A table of crystals of space group P-3m1 that contain nitrogen and their mean nearest-neighbour distance, Poisson's ratio and elastic constant C12

This table covers 11 crystals of space group P-3m1 that contain nitrogen. Its columns show the mean nearest-neighbour distance, Poisson's ratio and elastic constant C12. Each value is the result of a calculation with MACE-MPA-0, done in MACE 0.3.16.

```
crystal     mean nearest-neighbour distance (Å)  Poisson's ratio  C12 (GPa)
TiMo3N4                                  2.1610           0.3014     270.28
TiNb2CN2                                 2.1639           0.3007     208.88
Hf4Ru2BN                                 2.4043           0.3345     103.26
ZrNb2CN2                                 2.2457           0.3187     187.33
TaAlN2                                   2.0895           0.2619     172.12
TiMoN2                                   2.1417           0.3017     230.33
Hf3Nb2MoN6                               2.2297           0.3385     201.15
Hf4Cr2BN                                 2.4290           0.3130      84.15
Zr3C2N                                   2.3239           0.2191     145.20
VMo3N4                                   2.1457           0.2994     281.15
VWN2                                     2.1225           0.3134     310.23
```

Sort the crystals by mean nearest-neighbour distance, and the elastic constant C12 mostly falls as you go. The tendency does not hold for TiMo3N4 and TaAlN2. With 2.1610 Å against 2.0895 Å, TiMo3N4 has the larger mean nearest-neighbour distance, but with 270.28 GPa against 172.12 GPa, its elastic constant C12 is higher. Whether all of these crystals can be made is a separate question. These calculations do not answer it. Some of the crystals are known only on paper.